The data cover 7 films with (110) faces. For each one the table gives the electron affinity, ionisation energy and minimum direct gap. We calculated them with revPBE+D3(BJ), using CP2K 2026.2. The crystal structures were relaxed with PBE before these calculations.

| crystal | crystal structure | film | electron affinity (eV) | ionisation energy (eV) | minimum direct gap (eV) |
|---|---|---|---|---|---|
| InAs(110) | zinc blende | 8.7 Å | 4.00 | 4.86 | 0.855 |
| SrCa2BiP(110) | – | 9 Å, Bi at the surface | 3.28 | 3.54 | 0.727 |
| KNaGeF6(110) | F-43m | 5.9 Å | 2.68 | 8.19 | 5.514 |
| SnSiO4(110) | I4_1/amd | 7.0 Å | 6.25 | 7.88 | 1.627 |
| Na2Te(110) | antifluorite | 10.4 Å | 2.35 | 4.56 | 2.252 |
| Sr3Ca6BiSb2P3(110) | – | 9 Å, Sb at the surface | 3.11 | 3.50 | 0.868 |
| Sr3Ca6BiAs2P3(110) | – | 9 Å, As at the surface | 3.10 | 3.34 | 0.456 |

The table shows a trend. Where the minimum direct gap is larger, the ionisation energy is mostly higher. Compare Na2Te(110) and InAs(110). Na2Te(110) has the larger minimum direct gap, 2.252 eV against 0.855 eV. But its ionisation energy is lower, 4.56 eV against 4.86 eV.

The minimum direct gap is largest for KNaGeF6(110) and smallest for Sr3Ca6BiAs2P3(110). The values are 5.514 eV and 0.456 eV. Of the crystals listed, 3 contain calcium. On average their minimum direct gap is 0.684 eV. The other crystals average 2.562 eV.